### Mean nearest-neighbour distances for a set of crystals of space group P-43m

Using MACE-MPA-0 as implemented in MACE, the mean nearest-neighbour distances of 16 crystals of space group P-43m were calculated. The results are shown below. Unlike the other columns, the mean atomic mass comes from the formula alone and not from the calculations.

```
crystal      mean atomic mass (u)  mean nearest-neighbour distance (Å)
Na3Li5O4                       14                                 2.16
Si3C5                          18                                 1.75
Si7C                           26                                 2.12
Ga3AlN4                        37                                 1.93
Li4Zn4As3P                     45                                 2.54
Cu4SeO                         58                                 1.92
Li8Ag4BiSb3                    66                                 2.86
Ga4As3P                        67                                 2.43
TaCu3Se4                       86                                 2.47
ErY3Ni4Sb4                     96                                 2.75
CdHg3S4                       105                                 2.59
Sn7C                          105                                 2.48
Ti4CoIr3Sb4                   110                                 2.60
Zr4CoIr3Sb4                   124                                 2.67
Ti4Pt4Sn3Pb                   128                                 2.69
Hf4CoIr3Sb4                   153                                 2.67
```

Among these crystals, Li8Ag4BiSb3 has the largest mean nearest-neighbour distance, at 2.86 Å, and Si3C5 the smallest, at 1.75 Å. Where the mean nearest-neighbour distance is larger, the mean atomic mass is mostly higher as well. For Li8Ag4BiSb3 (mean nearest-neighbour distance 2.86 Å, mean atomic mass 66 u) and Ti4CoIr3Sb4 (mean nearest-neighbour distance 2.60 Å, mean atomic mass 110 u), the tendency fails: the larger mean nearest-neighbour distance belongs to Li8Ag4BiSb3, yet its mean atomic mass is lower.